Bulk modulus, volume per atom and Poisson's ratio of crystals that contain cadmium

Each of the 15 crystals that contain cadmium in the table has its bulk modulus, volume per atom and Poisson's ratio listed, as calculated with Stillinger-Weber in LAMMPS 22 Jul 2025.

```
crystal       structure  bulk modulus (GPa)  volume per atom (Å³)  Poisson's ratio
Zn2CdHg2Te5        Imm2                  47                 31.51             0.33
ZnCd3Te2Se2        Amm2                  52                 29.32             0.29
Cd10Te3Se5S2         Pm                  51                 28.86             0.27
Cd4Te3S           P-43m                  46                 31.52             0.29
Zn2CdTe3         Cmc2_1                  49                 30.15             0.32
Zn4Cd2Te3S3          Cm                  71                 25.53             0.31
ZnCd2HgSe2S2       Aem2                  63                 25.01             0.29
Cd4HgTe4Se          R3m                  45                 32.60             0.30
Cd5Se4S            Imm2                  55                 27.09             0.25
ZnCd3TeSe3         Amm2                  55                 27.89             0.27
Cd5TeSe2S2         Imm2                  54                 27.64             0.26
ZnCd5SeS5            P2                  62                 24.41             0.25
Cd8Te6SeS         F-43m                  46                 31.92             0.29
Zn5CdTe3Se3        P3m1                  68                 26.27             0.32
ZnCd6HgSe8           P1                  55                 27.08             0.27
```

For the volume per atom, the two ends of the table are ZnCd5SeS5 at 24.41 Å³ and Cd4HgTe4Se at 32.60 Å³. In most pairs, the crystal with the higher bulk modulus has the smaller volume per atom.

The tendency does not hold for Zn4Cd2Te3S3 and ZnCd5SeS5. The bulk modulus of Zn4Cd2Te3S3 is higher, at 71 GPa against 62 GPa, but its volume per atom is larger: 25.53 Å³ against 24.41 Å³. For the 11 crystals that contain tellurium, the mean volume per atom is 29.38 Å³. For all other crystals it is 25.90 Å³. Calculations of this kind do not show whether all of these crystals can be made, and some of them exist only on paper.